## Electron affinity and ionisation energy for a set of films that contain chlorine

Here we compare 8 films that contain chlorine. For each one the table gives the electron affinity and ionisation energy. The values come from HSE06 calculations in VASP. All structures are first relaxed with LDA. Only then do we compute the values.

```
crystal	crystal structure	film	electron affinity (eV)	ionisation energy (eV)
Cs2GeCl6(111)	–	11 Å, Cs at the surface	3.84	7.50
BaBiClO2(100)	Cmcm	11.6 Å	3.72	6.77
Os2P2NCl(010)	Pc	16.8 Å	5.23	5.31
K2BrCl(11-20)	R-3m	8.8 Å	1.24	6.54
Li5Br2Cl3(11-20)	R-3m	7.2 Å	1.44	7.29
CsLiGeCl6(111)	–	11 Å, Li at the surface	5.38	8.68
CsAgGeCl6(111)	–	11 Å, Ag at the surface	5.30	8.14
CsCuGeCl6(111)	–	11 Å, Cu at the surface	6.28	7.51
```

- CsLiGeCl6(111) has the highest ionisation energy in the table, at 8.68 eV. Os2P2NCl(010) has the lowest, at 5.31 eV.
- The table shows a trend. The electron affinity is usually larger in crystals whose ionisation energy is higher.
- An exception is Li5Br2Cl3(11-20) against Os2P2NCl(010): Li5Br2Cl3(11-20) has the higher ionisation energy of the two (7.29 eV against 5.31 eV), yet its electron affinity of 1.44 eV is smaller than that of Os2P2NCl(010) (5.23 eV).
- Cs2GeCl6(111) and CsCuGeCl6(111) match closely in ionisation energy, at 7.50 eV and 7.51 eV. In electron affinity they differ clearly, with 3.84 eV and 6.28 eV.
- Group the crystals. Those that contain germanium (4 of them) average 7.96 eV in ionisation energy. The remaining ones average 6.48 eV.